For 7 crystals of space group I-4m2, the table gives the formation energy and effective electron mass as calculated with SCAN using VASP. Mean atomic masses come from the chemical formulas, not from the calculations.

```
crystal   formation energy (eV/atom)  mean atomic mass (u)  electron mass (mₑ)
Al3Sb2As                     -0.3067                    67                 0.2
Si5Sn                         0.1168                    43                 0.3
KInF4                        -2.7322                    38                 0.7
ZrGeO4                       -2.7072                    38                 0.6
Al2BAsP2                     -0.3404                    34                 0.3
KGaF4                        -2.8716                    31                 0.7
KAlF4                        -3.5377                    24                 0.6
```

Si5Sn has the highest formation energy in the table (0.1168 eV/atom). The lowest belongs to KAlF4 (-3.5377 eV/atom). In most cases, a crystal with a higher formation energy also has a higher mean atomic mass. Compared with KInF4, Al2BAsP2 has the higher formation energy (-0.3404 eV/atom against -2.7322 eV/atom) and still the lower mean atomic mass (34 u against 38 u). For the 3 crystals that contain potassium, the mean formation energy comes to -3.0472 eV/atom. For the others it comes to -0.8094 eV/atom. The formation energy increases steadily along KAlF4 -3.5377 eV/atom, KGaF4 -2.8716 eV/atom, KInF4 -2.7322 eV/atom, where only one element changes down its group.